The table below lists the Debye temperature and Young's modulus of 15 crystals of four elements, all calculated with PET-OMat-S in UPET.

| crystal | structure | elastic Debye temperature (K) | Young's modulus (GPa) |
|---|---|---|---|
| TiNb2Cu6Pt | P4mm | 307 | 127 |
| HfV2WN2 | P4mm | 470 | 309 |
| BaZrAl2O6 | P4/mmm | 663 | 285 |
| NaLiNb2O6 | R3 | 411 | 88 |
| CsRbAl2Cl6 | F-43m | 192 | 23 |
| Li2AlGa2Ge | P1 | 296 | 55 |
| Sr4Ca2Li3Pt3 | P1 | 170 | 30 |
| TaNb2W5C6 | Pm | 448 | 337 |
| K3BaSe2Cl | P4/mmm | 157 | 18 |
| Ti3Co3Si2Ge | P-6 | 529 | 228 |
| TiCo2SnO6 | R3 | 483 | 157 |
| Nb2V3WC3 | R3 | 492 | 255 |
| ZrTaAlC | P6_3mc | 460 | 245 |
| ZnCd2Hg2Se5 | Imm2 | 177 | 44 |
| Ni2Pt6Si3Ge | Pm | 210 | 89 |

Of the crystals in the table, TaNb2W5C6 has the highest Young's modulus (337 GPa) and K3BaSe2Cl has the lowest Young's modulus (18 GPa). In most cases a higher Young's modulus goes with a higher Debye temperature. TaNb2W5C6 and Ti3Co3Si2Ge are a case where the tendency fails, since TaNb2W5C6 has the higher Young's modulus (337 GPa compared with 228 GPa) but a Debye temperature that is lower (448 K compared with 529 K). For the 3 crystals that contain tungsten, the average Young's modulus comes to 300 GPa, against 116 GPa for the remaining crystals.